## Outward shift of the neighbours, maximum gap near the Fermi level and maximum shift of a host atom for a set of point defects in crystals that contain tellurium

Calculated with PBEsol in VASP, the outward shift of the neighbours, maximum gap near the Fermi level and maximum shift of a host atom of 14 point defects in crystals that contain tellurium are summarized in the following table.

```json
[
  {"crystal": "MgCd4Te2Se3", "crystal structure": "Cm", "defect": "Se vacancy (next to 4 Cd), cell of 29 atoms", "mean outward shift of neighbours (Å)": -0.201, "max. gap near the Fermi level (eV)": 1.2, "max. shift of a host atom (Å)": 0.87},
  {"crystal": "HgZnTe2", "crystal structure": "R3m", "defect": "Te vacancy (next to 3 Hg and 1 Zn), +2.4% biaxial strain in the (0001) plane, cell of 27 atoms", "mean outward shift of neighbours (Å)": -0.470, "max. gap near the Fermi level (eV)": 0.6, "max. shift of a host atom (Å)": 0.85},
  {"crystal": "PbTe", "crystal structure": "I4/mmm", "defect": "Pb vacancy, +1% biaxial strain in the (001) plane, cell of 31 atoms", "mean outward shift of neighbours (Å)": 0.029, "max. gap near the Fermi level (eV)": 0.6, "max. shift of a host atom (Å)": 0.05},
  {"crystal": "GeBiSbTe4", "crystal structure": "–", "defect": "Bi-on-Te antisite (next to 3 Bi), sheet, cell of 28 atoms", "mean outward shift of neighbours (Å)": -0.103, "max. gap near the Fermi level (eV)": 0.5, "max. shift of a host atom (Å)": 0.11},
  {"crystal": "Cd2TeS", "crystal structure": "P3m1", "defect": "S vacancy, −0.75% biaxial strain in the (0001) plane, cell of 35 atoms", "mean outward shift of neighbours (Å)": -0.270, "max. gap near the Fermi level (eV)": 0.5, "max. shift of a host atom (Å)": 1.04},
  {"crystal": "Cd3TeSe2", "crystal structure": "P3m1", "defect": "Cd vacancy (site 4 of 6), cell of 35 atoms", "mean outward shift of neighbours (Å)": -0.190, "max. gap near the Fermi level (eV)": 0.2, "max. shift of a host atom (Å)": 0.41},
  {"crystal": "Pb2TeO5", "crystal structure": "C2/c", "defect": "Te-on-Pb antisite, cell of 32 atoms", "mean outward shift of neighbours (Å)": 0.020, "max. gap near the Fermi level (eV)": 0.9, "max. shift of a host atom (Å)": 0.50},
  {"crystal": "Cu3TeS3Cl", "crystal structure": "R3m", "defect": "Te vacancy, cell of 31 atoms", "mean outward shift of neighbours (Å)": -0.253, "max. gap near the Fermi level (eV)": 0.4, "max. shift of a host atom (Å)": 0.53},
  {"crystal": "Mg3CdTe3Se", "crystal structure": "Pmm2", "defect": "Cd vacancy, cell of 31 atoms", "mean outward shift of neighbours (Å)": -0.376, "max. gap near the Fermi level (eV)": 1.0, "max. shift of a host atom (Å)": 0.80},
  {"crystal": "ZnCd2Te2S", "crystal structure": "P3m1", "defect": "Cd-on-Zn antisite, cell of 24 atoms", "mean outward shift of neighbours (Å)": 0.129, "max. gap near the Fermi level (eV)": 0.2, "max. shift of a host atom (Å)": 0.19},
  {"crystal": "CdTe", "crystal structure": "zinc blende", "defect": "Te-on-Cd antisite, cell of 32 atoms", "mean outward shift of neighbours (Å)": 0.170, "max. gap near the Fermi level (eV)": 0.6, "max. shift of a host atom (Å)": 0.29},
  {"crystal": "ZnTe", "crystal structure": "wurtzite", "defect": "Te vacancy, cell of 35 atoms", "mean outward shift of neighbours (Å)": -0.129, "max. gap near the Fermi level (eV)": 1.4, "max. shift of a host atom (Å)": 1.18},
  {"crystal": "Pt4TeSe4S3", "crystal structure": "P3m1", "defect": "Pt-on-Se antisite (site 2 of 2), cell of 36 atoms", "mean outward shift of neighbours (Å)": -0.069, "max. gap near the Fermi level (eV)": 0.2, "max. shift of a host atom (Å)": 0.18},
  {"crystal": "ZnCd4Te5", "crystal structure": "R3m", "defect": "Te vacancy (site 2 of 5), cell of 29 atoms", "mean outward shift of neighbours (Å)": -0.423, "max. gap near the Fermi level (eV)": 0.7, "max. shift of a host atom (Å)": 0.83}
]
```

The Te-on-Cd antisite in CdTe shows the largest outward shift of the neighbours in the set, 0.170 Å, and the Te vacancy in HgZnTe2 the smallest, −0.470 Å. There is a clear tendency for the outward shift of the neighbours to be smaller in crystals whose maximum shift of a host atom is larger. For the Te vacancy in ZnTe and the Cd vacancy in Mg3CdTe3Se, the trend does not hold: the maximum shift of a host atom is 1.18 Å for the Te vacancy in ZnTe and 0.80 Å for the Cd vacancy in Mg3CdTe3Se, whereas the outward shift of the neighbours is −0.129 Å and −0.376 Å, respectively, so the outward shift of the neighbours of the Te vacancy in ZnTe is larger. Likewise, the Te-on-Cd antisite in CdTe shows a larger maximum shift of a host atom than the Bi-on-Te antisite in GeBiSbTe4 (0.29 Å and 0.11 Å, respectively) but an outward shift of the neighbours that is larger (0.170 Å against −0.103 Å).